Here are 12 crystals that contain chlorine. For each one we give the electronic permittivity, static permittivity, density and band gap, calculated with PBE in VASP.

```
crystal,structure,electronic relative permittivity,static relative permittivity,density (g/cm³),band gap (eV)
NaCl,zinc blende,2.1,3.71,1.595,4.9
KNaCl2,P-3m1,2.4,6.28,2.009,4.9
MgZnCl4,Cmmm,3.4,21.50,2.874,3.3
Na4Br3Cl,Pm-3m,2.7,8.01,2.900,4.3
CsClO4,F-43m,2.1,5.61,2.922,5.3
SrCl2,fluorite,2.9,8.49,3.007,5.2
CsCl,rock salt,2.4,6.33,3.157,4.8
ZnSnCl6,R-3,4.3,23.71,3.367,1.7
CsRbCl2,P4/mmm,2.7,9.88,3.471,4.9
KTlCl2,P4/mmm,3.2,14.63,3.878,2.9
TlCl,zinc blende,2.9,6.84,4.268,3.3
LaClO,P4/nmm,4.3,17.86,5.307,4.1
```

CsClO4 has the largest band gap in the table, at 5.3 eV. ZnSnCl6 has the smallest band gap, at 1.7 eV. Compare the electronic permittivity with the band gap. On the whole, a higher electronic permittivity comes with a smaller band gap. SrCl2 and CsCl break the pattern. SrCl2 has the higher electronic permittivity, at 2.9 against 2.4. Its band gap, 5.2 eV, is larger than the 4.8 eV of CsCl. The 3 crystals that contain caesium have a mean band gap of 5.0 eV. For the others the mean is 3.8 eV.